**Table of effective hole mass, band gap and effective electron mass: crystals that contain selenium**

Here are the effective hole mass, band gap and effective electron mass of 11 crystals that contain selenium. None of these values is taken from experiment: each comes from my own MS2 calculation in VASP. I took the crystal structures from earlier relaxations with PBE+D3(BJ).

```
crystal      structure  hole mass (mₑ)  band gap (eV)  electron mass (mₑ)
ZnPbSe2            R3m             0.4          0.766                 0.2
Mo2Se3S          P-6m2             1.1          0.486                 0.7
ScSbTeSe2          R3m             0.7          1.072                 1.0
W2TeSe3           P3m1             0.9          0.831                 0.4
GaInSe2            R3m             0.2          0.692                 0.1
Sb4TeSeS2I4         Pm             1.7          1.235                 0.3
Hf3SeS5           P31m             0.6          0.914                 0.6
GeSn2Se6           R-3             0.6          0.398                 0.3
As2Te2Se          R-3m             0.1          0.301                 0.1
SbAsTeSe2          R3m             0.1          0.361                 0.2
BiSbTeSe2          R3m             0.1          0.436                 0.1
```

Crystals with a larger effective hole mass mostly have a larger effective electron mass as well. I note an exception in Sb4TeSeS2I4 and ScSbTeSe2: Sb4TeSeS2I4 has the larger effective hole mass (1.7 mₑ, against 0.7 mₑ for ScSbTeSe2), while its effective electron mass of 0.3 mₑ is smaller than the 1.0 mₑ of ScSbTeSe2.